**Surface energy, density of states near the Fermi level and work function of films with (010) faces**

Here are the surface energy, density of states near the Fermi level and work function of 7 films with (010) faces, as obtained from optB88-vdW calculations with SIESTA 5.4.2.

```
crystal       crystal structure    film  surface energy (J/m²)  DOS within 0.2 eV of the Fermi level (states/eV per atom)  work function (eV)
CdAg2(010)                 Immm   8.3 Å                   1.10                                                        0.4                4.07
Ni2SiGe(010)             Pmn2_1  10.7 Å                   1.84                                                        0.5                4.65
BaN2(010)                  C2/c   6.5 Å                   0.83                                                        0.6                1.84
La2AuPt(010)               Amm2   7.9 Å                   1.31                                                        0.8                2.51
TiMoSi2(010)             P2_1/m   9.9 Å                   2.09                                                        0.7                4.48
CoNiCu(010)                Imm2   8.8 Å                   2.42                                                        1.3                4.74
In2Pd(010)               I4/mmm   3.7 Å                   0.71                                                        0.6                3.67
```

There is a tendency for the surface energy to be higher where the work function is larger. Compare CdAg2(010) with La2AuPt(010): at 4.07 eV against 2.51 eV, the work function of CdAg2(010) is larger, while its surface energy of 1.10 J/m² is lower than the 1.31 J/m² of La2AuPt(010).